The table lists elastic constant C12, shear modulus and minimum optical phonon frequency for 8 crystals that contain silicon. All values are calculated with MACE-MPA-0 in MACE.

| crystal | C12 (GPa) | shear modulus (GPa) | min. optical phonon at Γ (cm⁻¹) |
|---|---|---|---|
| TiNb3SiC3 (P3m1) | 151 | 120 | 56 |
| NiSi (P2_13) | 147 | 65 | 138 |
| MoSiSn (P3_212) | 139 | 62 | 74 |
| TiTaSiC (R3m) | 137 | 60 | 136 |
| Ti3Co3Si2Ge (P-6) | 122 | 75 | 97 |
| MoSiGe (P4mm) | 109 | 142 | 80 |
| NiSiGe (half-Heusler) | 97 | 36 | 198 |
| SiGePb (P3m1) | 39 | 16 | 19 |

NiSiGe tops the table in minimum optical phonon frequency with 198 cm⁻¹, and SiGePb comes last with 19 cm⁻¹. Here, knowing minimum optical phonon frequency says little about shear modulus.